## Crystals of space group R3m that contain sulfur: band gaps

For 11 crystals of space group R3m that contain sulfur, the band gaps were calculated with PBE, using VASP. The results are collected in the table that follows. The column for mean atomic mass stands apart from the others, since it is obtained from the formula alone.

```
crystal   band gap (eV)  mean atomic mass (u)
Ti2S               0.00                    43
SnPb3S4            0.18                   109
TeS2               0.94                    64
In2S               0.00                    87
Cd5Se3S2           0.57                    86
LiPS3              0.80                    27
PbS                0.52                   120
Ge4S               0.00                    65
HgS3               1.39                    74
CdS                1.01                    72
Ge2S               0.00                    59
```

No consistent connection between band gap and mean atomic mass can be read from these values.